**Ionisation energy and minimum direct gap of films with (110) faces, calculated values**

Here are the ionisation energy and minimum direct gap of 8 films with (110) faces. None of these values is taken from experiment: each comes from my own revPBE calculation in SIESTA.

```
crystal,crystal structure,film,ionisation energy (eV),minimum direct gap (eV)
Ga2AsP(110),–,"8 Å, P at the surface",4.894,1.323
Ga2SbAs(110),–,"8 Å, Sb at the surface",3.973,0.823
TiO2(110),C2/m,10.7 Å,7.094,2.768
BeTe(110),zinc blende,17.8 Å,5.204,2.552
BP(110),zinc blende,6.4 Å,5.698,1.623
GaAs(110),–,"8 Å, As at the surface",4.650,1.231
CuInS2(110),I-42d,7.9 Å,5.109,0.798
CdBiS2Br(110),C2/m,7.8 Å,6.080,2.072
```

Crystals with a larger minimum direct gap mostly have a higher ionisation energy as well. One counterexample is GaAs(110) compared with CuInS2(110). Its minimum direct gap is larger (1.231 eV versus 0.798 eV), while its ionisation energy is lower (4.650 eV versus 5.109 eV). I find the largest minimum direct gap for TiO2(110) (2.768 eV) and the smallest for CuInS2(110) (0.798 eV). The 3 crystals that contain gallium have a mean minimum direct gap of 1.126 eV. For the others the mean is 1.963 eV.